Calculated with PBE+D3(BJ) in GPAW 26.7.0, the density and minimum direct gap of 15 crystals of three elements are summarized in the following table.

```
crystal,density (g/cm³),minimum direct gap (eV)
LiHS (Pmc2_1),1.490,3.4
SnSiO4 (P6_3),3.050,3.1
TaInCl8 (P2),3.491,2.6
CdGeI4 (Pm),5.430,2.2
BPS4 (I222),2.218,2.0
ZnSnO2 (P4mm),5.374,1.8
Zn2SeS (P3m1),4.779,1.5
W3MoS8 (Pmm2),7.202,1.4
Ag2SO4 (Fddd),5.314,1.4
MgCdTe2 (P3m1),4.847,1.4
ZrPtS4 (P3m1),5.644,1.1
W3MoSe8 (Pmm2),8.952,1.0
ZnCdSe2 (R3m),5.491,0.7
TiBrN (Pmmn),4.343,0.6
W3MoSe12 (P4),6.004,0.4
```

Among the crystals listed, the highest density is found for W3MoSe8, at 8.952 g/cm³, while LiHS has the lowest, at 1.490 g/cm³. Crystals with a larger minimum direct gap tend to have a lower density. For CdGeI4 and TiBrN, the trend does not hold: the minimum direct gap is 2.2 eV for CdGeI4 and 0.6 eV for TiBrN, whereas the density is 5.430 g/cm³ and 4.343 g/cm³, respectively, so the density of CdGeI4 is higher. The 3 crystals that contain molybdenum have a mean density of 7.386 g/cm³, compared with 4.289 g/cm³ for the rest.